### The shear modulus and volume per atom of crystals that contain gallium

Each row of the table is one of 9 crystals that contain gallium. The shear modulus and volume per atom are given for each. The calculations used MACE-MPA-0 and were run in MACE 0.3.16.

\begin{tabular}{lrrr}
\hline
crystal & structure & shear modulus (GPa) & volume per atom (Å³) \\
\hline
LiGaAgPt & F-43m & 12.9 & 15.523 \\
GaAuGeTeSe3 & P1 & 14.5 & 27.510 \\
GaIn2AsP2 & Cm & 28.9 & 25.605 \\
ScGa3 & Cu3Au type & 43.2 & 17.563 \\
Zr4Al3Ga & Pmmm & 55.9 & 19.181 \\
Li3AlGa2O6 & P-31m & 55.9 & 9.069 \\
Sc2AlGaN4 & P3m1 & 58.2 & 12.784 \\
GaFeO3 & R32 & 66.2 & 10.335 \\
MgZnAl2Ga2O8 & Imm2 & 83.3 & 10.259 \\
\hline
\end{tabular}

Now compare volume per atom and shear modulus. Crystals with a larger volume per atom mostly have a lower shear modulus. This is a tendency, not a strict rule. Not every pair follows the trend. For GaIn2AsP2 the volume per atom is 25.605 Å³ and the shear modulus is 28.9 GPa. For LiGaAgPt they are 15.523 Å³ and 12.9 GPa. So GaIn2AsP2 has the larger volume per atom, but its shear modulus is higher.